In this table you will find 9 crystals of space group I4/mmm. I computed their densities of states near the Fermi level with WC, running Quantum ESPRESSO. These values rest on structures that had already been relaxed, using PBE rather than the present method. The mean atomic mass in the table is not a result of the calculations. It follows directly from the formula.

\begin{tabular}{lrr}
\hline
crystal & DOS within 0.2 eV of the Fermi level (states/eV per atom) & mean atomic mass (u) \\
\hline
LaCo2Ge2 & 0.9 & 80.41 \\
FeCo2Ni2 & 1.1 & 58.22 \\
LuNi2Ge2 & 0.7 & 87.52 \\
Zr3Nb2C5 & 0.3 & 51.95 \\
FeCo2Pt2 & 0.9 & 112.77 \\
HfNi2Si2 & 0.5 & 70.41 \\
Ta3Nb2C5 & 0.3 & 78.87 \\
ScAg2 & 0.4 & 86.90 \\
LuAg2 & 0.4 & 130.24 \\
\hline
\end{tabular}

If there is a connection between mean atomic mass and density of states near the Fermi level in these crystals, the table does not show it clearly. The mean atomic mass hardly separates LaCo2Ge2 from Ta3Nb2C5, at 80.41 u and 78.87 u, while the density of states near the Fermi level does, at 0.9 states/eV per atom and 0.3 states/eV per atom.